**Calculated outward shift of the neighbours, maximum shift of a host atom and defect formation energy of palladium vacancies**

For 8 palladium vacancies, the outward shift of the neighbours, maximum shift of a host atom and defect formation energy were calculated with PET-MAD-S 1.6, using UPET. The values are collected below.

```
crystal,crystal structure,defect,mean outward shift of neighbours (Å),max. shift of a host atom (Å),defect formation energy (eV)
PdPt,P4/mmm,"Pd vacancy, −0.5% biaxial strain in the (001) plane, cell of 31 atoms",-0.056,0.1,1.015
CuPd3,I4/mmm,"Pd vacancy (site 1 of 2), cell of 31 atoms",-0.047,0.1,1.349
PdPtTe4,P2_1/c,"Pd vacancy, cell of 23 atoms",-0.021,0.1,0.502
Pd6Si2Ge,P-62m,"Pd vacancy (11-fold site), cell of 26 atoms",0.002,0.1,1.444
CaNbPd6,P4/mmm,"Pd vacancy (next to 2 Ca, 2 Nb and 8 Pd), cell of 31 atoms",-0.026,0.2,2.007
NaPd3O4,Pm-3n,"Pd vacancy, cell of 31 atoms",0.077,0.1,3.256
PdS,P4_2/m,"Pd vacancy (site 2 of 3), cell of 31 atoms",0.025,0.1,2.404
SrPd2,cubic Laves,"Pd vacancy, cell of 23 atoms",-0.003,0.0,1.840
```

The largest outward shift of the neighbours in the set belongs to the Pd vacancy in NaPd3O4 at 0.077 Å, the smallest to the Pd vacancy in PdPt at -0.056 Å. Sorting by defect formation energy roughly sorts by outward shift of the neighbours as well, in the same direction. Compare the Pd vacancy in CuPd3 and the Pd vacancy in PdPtTe4: the defect formation energy is 1.349 eV for the Pd vacancy in CuPd3 and 0.502 eV for the Pd vacancy in PdPtTe4, while the outward shift of the neighbours is -0.047 Å and -0.021 Å. So here the higher defect formation energy goes with the smaller outward shift of the neighbours. All defects here are neutral. Their energies refer to atoms exchanged with the pure elements.